## Table of calculated density and volume per atom for crystals of space group Pm-3n

The table below lists the density and volume per atom of 14 crystals of space group Pm-3n, calculated at the SevenNet-l3i5 level with SevenNet. The mean atomic mass requires no calculation, as it is fixed by the chemical formula.

| crystal | mean atomic mass (u) | density (g/cm³) | volume per atom (Å³) |
|---|---|---|---|
| VSi3 | 34 | 4.079 | 13.8 |
| Cr3Rh | 65 | 8.631 | 12.5 |
| V3Sn | 68 | 7.374 | 15.3 |
| V3Sb | 69 | 7.590 | 15.0 |
| Nb3Al | 76 | 7.169 | 17.7 |
| Nb3Si | 77 | 7.540 | 16.9 |
| Mo3Si | 79 | 8.807 | 14.9 |
| Nb3Rh | 95 | 9.075 | 17.5 |
| Nb3Sn | 99 | 8.701 | 19.0 |
| Nb3Sb | 100 | 8.872 | 18.7 |
| Ga3Au | 102 | 9.038 | 18.7 |
| Nb3Os | 117 | 11.211 | 17.4 |
| Nb3Ir | 118 | 11.232 | 17.4 |
| Ta3Sb | 166 | 14.802 | 18.6 |

Of all entries, Nb3Sn shows the largest volume per atom, 19.0 Å³, and Cr3Rh the smallest, 12.5 Å³. The volume per atom and the mean atomic mass tend to increase together, so that crystals whose volume per atom is larger mostly show a higher mean atomic mass. This trend does not hold for every pair, however. Of Nb3Sn and Nb3Ir, Nb3Sn has the larger volume per atom (19.0 Å³ against 17.4 Å³), yet its mean atomic mass (99 u) is lower than that of Nb3Ir (118 u). The volume per atom shows no monotonic trend along the series V3Sb 15.0 Å³, Nb3Sb 18.7 Å³, Ta3Sb 18.6 Å³, where only one element changes, moving down its group. The 3 crystals that contain vanadium have a mean volume per atom of 14.7 Å³, while the remaining ones average 17.2 Å³.